# Change in volume per atom and distance to the site's neighbours for point defects in crystals that contain oxygen

This page collects calculated change in volume per atom and distance to the site's neighbours for 8 point defects in crystals that contain oxygen. The calculations used r2SCAN as implemented in VASP.

| crystal | crystal structure | defect | change in volume (%) | mean distance to neighbours (Å) |
|---|---|---|---|---|
| MgZn5O6 | C222 | Al-doped, cell of 24 atoms | -0.1 | 1.80 |
| LuYTa2O8 | C2 | Mo-doped, cell of 24 atoms | -0.2 | 1.88 |
| WO3 | P4/ncc | Rh-doped, cell of 32 atoms | -1.1 | 1.89 |
| AgSbO3 | Fd-3m | Ge-doped, cell of 40 atoms | -2.0 | 1.90 |
| HfO2 | Pbca | 12.5% Zr | 0.5 | 2.15 |
| GeO2 | rutile | 6.25% P | 7.8 | 2.17 |
| Ag2O | Pn-3m | F-doped, cell of 24 atoms | 3.1 | 2.21 |
| NiO | rock salt | Sb-doped, cell of 32 atoms | 4.1 | 2.23 |

There is a general tendency for the distance to the site's neighbours to be larger in crystals where the change in volume per atom is larger. An exception appears with Al-doped MgZn5O6, whose change in volume per atom of -0.1 % exceeds that of Ge-doped AgSbO3 (-2.0 %). Its distance to the site's neighbours, 1.80 Å, is nevertheless smaller than that of Ge-doped AgSbO3, 1.90 Å.